**Band gap, work function and surface energy in films that contain sulfur**

The band gap, work function and surface energy shown here were calculated for 14 films that contain sulfur with the unnamed plane-wave code at the PBEsol level.

```
crystal         crystal structure    film  band gap (eV)  work function (eV)  surface energy (J/m²)
MnFeSeS(11-20)                R3m   3.5 Å          0.000                4.82                   0.44
NiSbS(001)                  P2_13   8.8 Å          0.000                4.59                   0.61
ReTeS(001)                  F-43m  15.0 Å          0.000                4.76                   0.65
Mn2ZnS3(001)                 Immm  10.7 Å          0.000                4.33                   0.77
InS(010)                     Pnnm  10.7 Å          0.000                4.36                   0.78
V2SbTeS(010)               P2_1/m   9.9 Å          0.000                4.58                   1.04
LuS(10-10)              NiAs type  12.5 Å          0.000                3.71                   1.06
Nb3S4(0001)                P6_3/m   5.0 Å          0.000                4.33                   1.21
Sc3S2(11-20)                 R-3m   5.3 Å          0.000                3.11                   1.24
Ti2SeS(11-20)               P-6m2  11.5 Å          0.000                3.81                   1.31
NbS(11-20)              NiAs type   9.8 Å          0.000                4.00                   1.36
Ta2CS(11-20)                 R-3m  11.3 Å          0.000                4.03                   2.33
Zr2CS(11-20)             P6_3/mmc   5.1 Å          0.000                3.44                   2.43
Ti2CS(11-20)             P6_3/mmc   4.7 Å          0.000                3.89                   2.52
```

- No crystal in the table exceeds the surface energy of Ti2CS(11-20), 2.52 J/m², and none falls below that of MnFeSeS(11-20), 0.44 J/m².
- For most crystals, the larger the work function, the lower the surface energy.
- Compare Ta2CS(11-20) and LuS(10-10). With 4.03 eV, the work function of Ta2CS(11-20) is larger than the 3.71 eV of LuS(10-10), yet its surface energy, 2.33 J/m², is higher than 1.06 J/m².
- NbS(11-20) and Ta2CS(11-20) nearly match in work function (4.00 eV and 4.03 eV), whereas their surface energies stand clearly apart at 1.36 J/m² and 2.33 J/m².